Crystals that contain magnesium: elastic constant C12 and band gap

We report here the elastic constant C12 and band gap of 9 crystals that contain magnesium, as calculated at the PBEsol level in the unnamed plane-wave code.

```
crystal                C12 (GPa)  band gap (eV)
Mg3ZnO4 (R-3m)             91.51            3.3
MgO (rock salt)            89.78            4.6
Mg3P2 (P-3m1)              54.84            1.1
Mg3ZnC4N8 (R-3m)           51.60            2.4
MgSnSe3 (R-3)              50.24            0.2
MgCuBi (half-Heusler)      46.54            0.0
LaMg2Ge2 (P-3m1)           39.22            0.0
Mg3In2 (R-3m)              35.69            0.0
Ba3MgO (Pm-3m)             25.13            0.0
```

Crystals with a larger band gap generally have a higher elastic constant C12 as well. MgO and Mg3ZnO4 depart from this pattern: with 4.6 eV against 3.3 eV, MgO has the larger band gap, yet its elastic constant C12 of 89.78 GPa is lower than the 91.51 GPa found for Mg3ZnO4. Averaged over the 3 crystals that contain oxygen, the band gap is 2.6 eV. For the other crystals the mean is 0.6 eV.